The following table gives mean nearest-neighbour distances for 11 crystals of space group P3m1 that contain lead, as calculated by the unnamed code at the r2SCAN level. Mean atomic masses are obtained from the formulas and are independent of the calculations.

| crystal | mean atomic mass (u) | mean nearest-neighbour distance (Å) |
|---|---|---|
| Si7Pb5 | 103 | 2.541 |
| Ge15Pb | 81 | 2.480 |
| GePb2C | 125 | 2.429 |
| HgPbTeSe | 154 | 2.809 |
| SiPb5C2 | 136 | 2.498 |
| Si11Pb | 43 | 2.373 |
| SiGe2Pb | 95 | 2.500 |
| SnPbC2 | 87 | 2.216 |
| Pb2TeSe | 155 | 3.005 |
| Pb3Te2Se | 159 | 2.970 |
| GePb3C2 | 120 | 2.374 |

Among the crystals listed, mean nearest-neighbour distance is largest for Pb2TeSe and smallest for SnPbC2, with 3.005 Å and 2.216 Å respectively. Mean atomic mass and mean nearest-neighbour distance tend to rise together across the table. One exception: mean atomic mass is 125 u for GePb2C and 95 u for SiGe2Pb, while mean nearest-neighbour distance is 2.429 Å for GePb2C and 2.500 Å for SiGe2Pb, so the mean nearest-neighbour distance of GePb2C is smaller despite its higher mean atomic mass.